Below are 16 point defects in crystals that contain phosphorus with their change in volume per atom and distance to the site's neighbours. All values were calculated with PBEsol using VASP.

| crystal | crystal structure | defect | change in volume (%) | mean distance to neighbours (Å) |
|---|---|---|---|---|
| GaInP2 | R3m | 25% Mg | −1.125 | 2.46 |
| Al2In3As3P2 | Cm | 16.7% S | −0.185 | 2.52 |
| K2Be2AsP | P-6m2 | Te-doped, cell of 24 atoms | 2.606 | 2.37 |
| Ga3In3As5P | Pmm2 | 20% S | 0.464 | 2.55 |
| Ga3As2P | P3m1 | C-doped, cell of 24 atoms | −4.055 | 2.04 |
| TaNb3As2P2 | C2 | 12.5% Se | 0.616 | 2.59 |
| In4Sb2AsP | Cm | 12.5% Si, +3% biaxial strain in the (001) plane | −1.630 | 2.59 |
| Al2GaP3 | Imm2 | Si-doped, cell of 30 atoms | 0.745 | 2.40 |
| Ca2SnP2Cl2 | Pm | 25% Si | 0.615 | 2.50 |
| Ga2In2AsP3 | R3m | Pb-doped, cell of 32 atoms | 1.595 | 2.63 |
| Al4SbP3 | R3m | Ge-doped, cell of 32 atoms | 0.718 | 2.40 |
| Al3Ga3InP7 | Cm | 11.1% Ge | −0.004 | 2.38 |
| GaAlP2 | Pm | 25% Zn | −0.697 | 2.35 |
| LaYP2O8 | I-4m2 | 25% Ge | 2.934 | 1.75 |
| AlGaIn3P5 | R3m | Sb-doped, cell of 40 atoms | 1.554 | 2.64 |
| WP2 | Cmc2_1 | Sn-doped, cell of 36 atoms | 1.816 | 2.40 |

- The largest distance to the site's neighbours in the table belongs to Sb-doped AlGaIn3P5, at 2.64 Å, and the smallest distance to the site's neighbours belongs to LaYP2O8 with 25% Ge, at 1.75 Å.
- The change in volume per atom doesn't follow the distance to the site's neighbours in any obvious pattern across this table.
- Te-doped K2Be2AsP and GaAlP2 with 25% Zn have nearly the same distance to the site's neighbours (2.37 Å and 2.35 Å), but clearly different values of change in volume per atom: 2.606 % and −0.697 %.
- The 7 crystals that contain indium have a mean distance to the site's neighbours of 2.54 Å, the others one of 2.31 Å.